Crystals of three elements, with calculated density of states near the Fermi level and Fermi velocity

The table below gives density of states near the Fermi level and Fermi velocity for 9 crystals of three elements, calculated with LDA (VWN) using FLEUR MaX-R8.1. The structures used here are not relaxed with the same method. They were relaxed earlier with PBEsol. No calculation went into the mean atomic mass. It is derived from the formula of each crystal.

| crystal | DOS within 0.2 eV of the Fermi level (states/eV per atom) | mean Fermi velocity (×10⁵ m/s) | mean atomic mass (u) |
|---|---|---|---|
| AlCoCu2 (P3m1) | 0.8 | 3.2 | 53.3 |
| Co2SiGe (P4/mmm) | 1.0 | 2.7 | 54.6 |
| LiAg2Ge (Heusler) | 0.2 | 10.1 | 73.8 |
| NbCo2Ru (P4/mmm) | 1.0 | 3.3 | 78.0 |
| Al2PtRh (P4/mmm) | 0.4 | 5.9 | 88.0 |
| Cu2SnSb (P-6m2) | 0.4 | 8.5 | 91.9 |
| TiTaGe2 (Pmmm) | 0.7 | 4.0 | 93.5 |
| TiTa2Al (P4/mmm) | 1.1 | 2.9 | 109.2 |
| ZnGaAu (half-Heusler) | 0.3 | 11.9 | 110.7 |

The highest Fermi velocity here is that of ZnGaAu, 11.9 ×10⁵ m/s, and the lowest is that of Co2SiGe, 2.7 ×10⁵ m/s. As a rule, the Fermi velocity is lower where the density of states near the Fermi level is higher. This is a tendency, not a strict law. Compare NbCo2Ru with AlCoCu2. Although NbCo2Ru has the higher density of states near the Fermi level (1.0 states/eV per atom, against 0.8 states/eV per atom), its Fermi velocity of 3.3 ×10⁵ m/s is higher than the 3.2 ×10⁵ m/s of AlCoCu2. The 3 crystals that contain cobalt have a mean Fermi velocity of 3.1 ×10⁵ m/s. The others have a mean of 7.2 ×10⁵ m/s.